This table lists the density and minimum optical phonon frequency of 8 crystals that contain potassium. The values were calculated with PET-OMat-S in UPET.

| crystal | structure | density (g/cm³) | min. optical phonon at Γ (cm⁻¹) |
|---|---|---|---|
| KLiS2 | P3m1 | 1.9 | −102.8 |
| K4AgCl5 | Immm | 2.4 | −65.8 |
| K2SnPbCl6 | P4/mmm | 2.8 | −63.0 |
| KCoO2 | I-42d | 3.5 | −50.8 |
| KBeSb | P6_3mc | 3.0 | −27.5 |
| KNaBr3 | R-3c | 3.0 | 20.7 |
| KLiBr3 | R-3c | 3.2 | 27.1 |
| KEuNi2As2 | P-3m1 | 5.7 | 65.3 |

The table spans values of the minimum optical phonon frequency from −102.8 cm⁻¹ to 65.3 cm⁻¹. The top value is found for KEuNi2As2. The bottom value is found for KLiS2. When the density is higher, the minimum optical phonon frequency is usually higher too. The trend does not hold for KCoO2 and KNaBr3. KCoO2 has a density of 3.5 g/cm³, while KNaBr3 has 3.0 g/cm³. However, KCoO2 has a minimum optical phonon frequency of −50.8 cm⁻¹, which is lower than the 20.7 cm⁻¹ of KNaBr3. The table lists the phonon frequencies. Imaginary frequencies are written in it as negative values. Such a frequency shows that the structure is not stable in this form.